We calculated the mean nearest-neighbour distance and electron affinity of 18 films that contain silicon with PBE, using VASP 6.6.1, and the results are collected in the following table.

| crystal | crystal structure | film | mean nearest-neighbour distance (Å) | electron affinity (eV) |
|---|---|---|---|---|
| Si2SeC2O7(010) | – | 8 Å, Se at the surface | 1.472 | 3.63 |
| Si3N4(0001) | P6_3/m | 4.4 Å | 1.675 | 4.62 |
| HfSiO4(110) | F-43m | 11.7 Å | 1.679 | 4.75 |
| SiGeO4(100) | P-42_1m | 4.4 Å | 1.681 | 4.19 |
| Si5Se2O8(0001) | – | 9 Å, Se at the surface | 1.687 | 4.03 |
| Sc2Si2O7(110) | C2/m | 5.1 Å | 1.718 | 3.31 |
| LiSi2N3(110) | Cmc2_1 | 4.6 Å | 1.731 | 1.99 |
| SiO2(100) | rutile | 16.9 Å | 1.760 | 3.96 |
| MgSiO3(11-20) | R-3 | 4.8 Å | 1.771 | 3.03 |
| Zn3Si2GeN6(10-10) | P31m | 14.0 Å | 1.798 | 4.52 |
| MgSiN2(110) | I-42d | 8.2 Å | 1.799 | 2.83 |
| Al2Ga2SiO8(001) | C2/m | 7.5 Å | 1.814 | 5.10 |
| TiSiC2(11-20) | P6_3mc | 4.9 Å | 1.881 | 4.24 |
| HfSiC2(11-20) | P6_3mc | 8.3 Å | 1.927 | 2.73 |
| Si2GeC(11-20) | P3m1 | 7.0 Å | 2.052 | 4.45 |
| CoIrSiGe(100) | P2_1 | 4.6 Å | 2.314 | 4.71 |
| TiNiSi(110) | half-Heusler | 7.9 Å | 2.339 | 3.96 |
| Mg2Si(110) | antifluorite | 9.0 Å | 2.709 | 3.31 |

The electron affinity is largest for Al2Ga2SiO8(001) (5.10 eV) and smallest for LiSi2N3(110) (1.99 eV). We find no systematic dependence of the electron affinity on the mean nearest-neighbour distance among these crystals. Averaged over the 3 crystals that contain magnesium, the electron affinity is 3.06 eV, and over the others 4.01 eV. For Zn3Si2GeN6(10-10) and MgSiN2(110), the mean nearest-neighbour distance is almost equal (1.798 Å and 1.799 Å), but the electron affinity is 4.52 eV and 2.83 eV, respectively.